Calculations with PBE in VASP supply the bulk modulus and elastic constant C13 of the 13 crystals that contain magnesium shown below.

| crystal | structure | bulk modulus (GPa) | C13 (GPa) |
|---|---|---|---|
| Mg4ZnO5 | I4/m | 154.71 | 102 |
| Mg6Zn2BN | P4/mmm | 56.81 | 29 |
| MgZnO2 | I-42d | 122.07 | 109 |
| Mg2CdBiCl3 | P4/mmm | 39.81 | 23 |
| Mg2AsBr | R3m | 21.20 | 9 |
| Mg2HgTe2S | P3m1 | 38.46 | 25 |
| MgZnSe2 | P4/mmm | 65.00 | 42 |
| MgZnCdS3 | P3m1 | 58.27 | 38 |
| MgCdTe2 | P3m1 | 34.61 | 23 |
| Na4MgTe2Br2 | I4/mmm | 23.43 | 13 |
| Mg4ZnSe5 | I4/m | 62.69 | 37 |
| MgZnSeS | P3m1 | 54.35 | 35 |
| MgPbSeS | R3m | 56.63 | 40 |

The bulk modulus ranges from 21.20 GPa for Mg2AsBr to 154.71 GPa for Mg4ZnO5. A tendency is apparent: the elastic constant C13 is mostly higher in those crystals where the bulk modulus is higher. Compare Mg4ZnSe5 and MgPbSeS: the bulk modulus is higher for Mg4ZnSe5 (62.69 GPa against 56.63 GPa), whereas the elastic constant C13 of Mg4ZnSe5 is lower (37 GPa against 40 GPa). This does not follow the tendency.